Band gap and maximum zone-centre phonon frequency without LO shift for a set of crystals that contain oxygen

Calculated band gap and maximum zone-centre phonon frequency without LO shift are tabulated for 10 crystals that contain oxygen. Calculations were done with PBEsol in Quantum ESPRESSO.

```
crystal,structure,band gap (eV),"max. phonon at Γ, no LO shift (cm⁻¹)"
LiGeBO4,I-4,4.64,920.46
Li2MoO4,spinel,3.95,897.20
Li4VInO6,Cm,2.57,846.18
Hf2TiSiO8,Cmm2,2.16,834.73
Sr2ScNbO6,Pmm2,1.43,783.92
Au4SO,P-43m,1.10,543.71
K2O,rutile,0.71,273.90
OsO2,rutile,0.00,734.18
YCuSO,Pmm2,0.00,480.59
CsBiO3,cubic perovskite,0.00,390.73
```

A mean band gap of 3.72 eV is found for the 3 crystals that contain lithium, against 0.77 eV for the rest. Where the maximum zone-centre phonon frequency without LO shift is higher, the band gap is usually larger as well. The trend is not followed by OsO2 and K2O. The maximum zone-centre phonon frequency without LO shift of OsO2 is higher (734.18 cm⁻¹, against 273.90 cm⁻¹ for K2O), while the band gap of OsO2, at 0.00 eV, is smaller than the 0.71 eV of K2O. With PBEsol, calculated band gaps usually fall below measured values.